We calculated the layer spacing, energy above the bulk and effective hole mass of 7 sheets that contain selenium with LDA, using VASP, and the results are collected in the following table.

```
crystal      form  layer spacing (Å)  energy above the bulk (J/m²)  hole mass (mₑ)
HfSeS    2 layers             5.8480                         0.214             0.2
SnSe2    2 layers             5.8272                         0.205             0.3
SnSeS    5 layers             5.8090                         0.188             0.5
MoSe2    3 layers             6.3723                         0.209             1.0
WSeS     3 layers             6.2107                         0.248             1.0
WMoSeS3  2 layers             6.1651                         0.218             1.2
InSe     2 layers             8.1464                         0.170             1.6
```

Among the crystals considered, InSe has the largest effective hole mass (1.6 mₑ) and HfSeS the smallest (0.2 mₑ). The effective hole mass tends to be larger where the layer spacing is larger, although the trend is not strict. One departure from the trend involves HfSeS and SnSeS: HfSeS has the larger layer spacing of the two (5.8480 Å versus 5.8090 Å) but the smaller effective hole mass (0.2 mₑ versus 0.5 mₑ).